**Data brief: mean nearest-neighbour distance and lattice parameter c of crystals of space group P-31m**

Calculations with LDA in SIESTA 5.4.2 gave the mean nearest-neighbour distance and lattice parameter c of 10 crystals of space group P-31m, which are listed in the table.

```
crystal   mean nearest-neighbour distance (Å)  c (Å)
W2Ge                                     2.45   6.12
Zr2HfSe6                                 2.65   5.99
GeSn2Se6                                 2.64   5.84
BaSb2O6                                  2.09   5.65
PbAs2O6                                  1.94   5.42
SrRu2O6                                  1.98   4.92
HgAs2O6                                  1.92   4.91
CaSb2O6                                  2.06   4.89
GeSb2O6                                  2.06   4.73
Cr2N                                     1.89   4.34
```

Where the lattice parameter c was larger, the mean nearest-neighbour distance was usually larger too. PbAs2O6 (lattice parameter c 5.42 Å, mean nearest-neighbour distance 1.94 Å) and CaSb2O6 (lattice parameter c 4.89 Å, mean nearest-neighbour distance 2.06 Å) did not fit: the crystal with the larger lattice parameter c had the smaller mean nearest-neighbour distance. The mean nearest-neighbour distance was largest for Zr2HfSe6, with 2.65 Å, and smallest for Cr2N, with 1.89 Å.